The table below lists the formation energy and volume per atom of 12 crystals that contain indium, as calculated with SevenNet-0 in SevenNet.

\begin{tabular}{lrrr}
\hline
crystal & structure & formation energy (eV/atom) & volume per atom (Å³) \\
\hline
InAuSe & Cmme & -0.1047 & 33.689 \\
InSb & Pmna & 0.0658 & 29.079 \\
In6SbAs2P3 & P31m & -0.1840 & 28.938 \\
AlGaIn2AsP3 & Cm & -0.3527 & 24.020 \\
Ga3InGe2S8 & C222 & -0.3060 & 20.879 \\
Ta3In5 & Im-3m & 0.2823 & 20.656 \\
InHF2 & P4/mmm & -1.4789 & 17.548 \\
Zr2InAuO6 & Pmm2 & -2.0837 & 14.235 \\
NbInO4 & Cmc2\_1 & -2.0932 & 13.772 \\
Y2ScInN4 & Pmmm & -1.2808 & 13.703 \\
In2O3 & Ia-3 & -1.6252 & 13.652 \\
MgIn2O4 & I4/mmm & -1.4892 & 12.190 \\
\hline
\end{tabular}

Within this set, the highest formation energy belongs to Ta3In5 (0.2823 eV/atom), while the lowest formation energy is found for NbInO4 (-2.0932 eV/atom). Crystals with a larger volume per atom tend, on the whole, to have a higher formation energy as well. In6SbAs2P3 departs from this trend. Its volume per atom is larger than that of Ta3In5 (28.938 Å³ against 20.656 Å³), yet its formation energy is lower (-0.1840 eV/atom against 0.2823 eV/atom). The 4 crystals that contain oxygen have a mean formation energy of -1.8228 eV/atom, compared with -0.4199 eV/atom for the remainder.